Listed below are 17 crystals that contain oxygen. For each, the maximum atomic spin moment, volume per atom and formation energy were calculated with LDA, using the unnamed code.

| crystal | max. spin moment of an atom (μB) | volume per atom (Å³) | formation energy (eV/atom) |
|---|---|---|---|
| LiCo2O4 (spinel) | 0.38 | 8.595 | -1.640 |
| LiMn2O4 (spinel) | 2.06 | 8.960 | -2.115 |
| MnCu6O8 (Fm-3m) | 2.21 | 9.194 | -0.916 |
| V3IrO8 (P2/m) | 0.61 | 9.605 | -2.300 |
| HfTiV2O8 (Imm2) | 0.75 | 10.247 | -3.096 |
| ZrTiV2O8 (Imm2) | 0.73 | 10.301 | -3.078 |
| Y2MnRuO6 (Fm-3m) | 2.13 | 10.695 | -2.403 |
| TiTaO4 (Cmmm) | 0.00 | 10.790 | -3.213 |
| Gd2MnRuO6 (Fm-3m) | 6.77 | 10.800 | -2.466 |
| EuTiO3 (I4/mcm) | 6.45 | 11.210 | -3.580 |
| SrEuTi2O6 (I-42m) | 6.44 | 11.303 | -3.569 |
| EuTi2PbO6 (I-42m) | 6.45 | 11.467 | -3.098 |
| TiNb2VO8 (Cm) | 1.22 | 12.277 | -2.943 |
| TiTaNbVO8 (Cm) | 1.28 | 12.326 | -2.978 |
| TiTa2VO8 (Cm) | 1.33 | 12.329 | -3.015 |
| Sr3CdIrO6 (R-3c) | 0.30 | 13.451 | -2.326 |
| SrCoO2 (P3_121) | 2.11 | 13.681 | -1.940 |

No clear link between the maximum atomic spin moment and the formation energy appears in these data. Split the table by whether the crystals contain europium. The 3 that do have a mean maximum atomic spin moment of 6.45 μB. The others average 1.56 μB.